# Calculated minimum direct gap, ionisation energy and electron affinity of films that contain indium

The minimum direct gap, ionisation energy and electron affinity of 14 films that contain indium were calculated with LDA in CP2K and are tabulated below. Structures had previously been relaxed with PBEsol.

```
crystal             crystal structure    film  minimum direct gap (eV)  ionisation energy (eV)  electron affinity (eV)
GaInS3(11-20)                     R3c  12.7 Å                      1.3                     6.6                     5.3
AlInO3(10-10)                P6_3/mmc   5.6 Å                      1.4                     6.4                     4.9
GaInSe2(100)                   Pmn2_1   7.9 Å                      0.9                     5.5                     4.8
InBP2(11-20)                      R3m   9.1 Å                      0.5                     5.0                     4.7
In3Sb2P(010)                     Imm2   6.7 Å                      0.6                     4.9                     4.7
GaInP2(100)                    Pmn2_1   6.0 Å                      1.4                     5.7                     4.7
In5SbAs4(11-20)                   R3m   6.6 Å                      0.5                     5.0                     4.6
InAlN2(110)                     I-42d   6.6 Å                      1.3                     5.6                     4.6
ZrInAgTe3(010)                 P2_1/m   4.1 Å                      1.0                     5.6                     4.6
InTlS2(11-20)                    R-3m   3.8 Å                      1.6                     5.9                     4.4
Al2Ga2InAs5(11-20)                R3m   8.1 Å                      1.3                     5.2                     4.1
Al2Ga2InP5(100)                 I-4m2   3.9 Å                      1.7                     5.6                     4.0
Sc2InN3(001)                     Immm  14.4 Å                      0.3                     4.1                     3.8
AlGa2In2As5(11-20)                R3m   4.1 Å                      1.8                     5.3                     3.8
```

The minimum direct gap broadly follows the ionisation energy: crystals whose ionisation energy is higher mostly have a larger minimum direct gap. The tendency does not hold for GaInS3(11-20) and AlGa2In2As5(11-20): the ionisation energy of GaInS3(11-20) is higher (6.6 eV against 5.3 eV), while its minimum direct gap is smaller (1.3 eV against 1.8 eV). For the 5 crystals that contain aluminium, the mean minimum direct gap is 1.5 eV, against 0.9 eV for the others. Sc2InN3(001) has the smallest minimum direct gap (0.3 eV), and AlGa2In2As5(11-20) the largest (1.8 eV).